In this experiment 6 crystals of space group Pm-3m that contain sulfur were calculated with LDA in Quantum ESPRESSO 7.5, and their Poisson's ratio, formation energy, lattice parameter a and Debye temperature are set out below.

\begin{tabular}{lrrrr}
\hline
crystal & Poisson's ratio & formation energy (eV/atom) & a (Å) & elastic Debye temperature (K) \\
\hline
Y3PbS4 & 0.2921 & -1.772 & 5.527 & 333.8 \\
ScPb3S4 & 0.3171 & -0.814 & 5.695 & 238.7 \\
Sc3PbS4 & 0.2738 & -1.553 & 5.314 & 393.5 \\
Sr4TeS3 & 0.2403 & -2.106 & 6.087 & 299.8 \\
YPb3S4 & 0.3537 & -0.934 & 5.758 & 206.3 \\
SrPb3S4 & 0.2778 & -1.064 & 5.854 & 248.9 \\
\hline
\end{tabular}

YPb3S4 shows the highest Poisson's ratio in the table (0.3537), Sr4TeS3 the lowest (0.2403). The Poisson's ratio and the formation energy broadly go together: crystals whose Poisson's ratio is higher mostly have a higher formation energy. The tendency fails for Y3PbS4 relative to Sc3PbS4: the Poisson's ratio is higher for Y3PbS4 (0.2921, as against 0.2738), whereas the formation energy is lower (-1.772 eV/atom, as against -1.553 eV/atom).